## Table of electron affinity, minimum direct gap and ionisation energy for films with (001) faces

For 16 films with (001) faces, the electron affinity, minimum direct gap and ionisation energy were calculated with RPBE, using GPAW 26.7.0, and the results are collected in the table. The structures used here had been relaxed beforehand with a different method, PBEsol.

\begin{tabular}{lrrrrr}
\hline
crystal & crystal structure & film & electron affinity (eV) & minimum direct gap (eV) & ionisation energy (eV) \\
\hline
GeO2(001) & Pbcn & 4.8 Å & 4.588 & 3.566 & 8.15 \\
MgTa2O6(001) & P4\_2/mnm & 18.4 Å & 4.496 & 2.804 & 7.27 \\
GeSnO4(001) & P2\_1/c & 7.4 Å & 6.179 & 0.906 & 7.06 \\
Ti2SO3(001) & – & 9 Å, S at the surface & 5.112 & 2.139 & 7.05 \\
Li2PtF6(001) & P4\_2/mnm & 18.3 Å & 4.338 & 2.474 & 6.81 \\
Ti2SeO3(001) & – & 9 Å, Se at the surface & 4.891 & 1.843 & 6.49 \\
TiO2(001) & – & 9 Å, O at the surface & 3.847 & 2.746 & 6.41 \\
ZrO2(001) & P4\_2/mnm & 9.7 Å & 2.003 & 3.878 & 5.87 \\
TiSiO4(001) & P2\_1 & 4.8 Å & 4.943 & 0.891 & 5.81 \\
LiI(001) & rock salt & 8.9 Å & 1.290 & 4.636 & 5.81 \\
HfO2(001) & rutile & 8.0 Å & 1.869 & 3.189 & 5.02 \\
ZrSO(001) & P2\_13 & 8.5 Å & 2.814 & 2.160 & 4.79 \\
GaAlN2(001) & – & 8 Å, Al at the surface & 2.411 & 2.596 & 4.78 \\
GaN(001) & – & 8 Å, Ga at the surface & 4.027 & 1.912 & 4.52 \\
ScAlN2(001) & I4\_1/amd & 8.4 Å & 2.243 & 1.390 & 3.63 \\
Na2S(001) & Pnma & 4.2 Å & 1.393 & 1.541 & 2.93 \\
\hline
\end{tabular}

In most pairs of crystals, the one with the larger electron affinity also has the higher ionisation energy. GaN(001) and ZrO2(001) go against this tendency: GaN(001) has the larger electron affinity (4.027 eV against 2.003 eV), yet its ionisation energy is lower, 4.52 eV against 5.87 eV. The largest electron affinity in this set belongs to GeSnO4(001) (6.179 eV) and the smallest to LiI(001) (1.290 eV).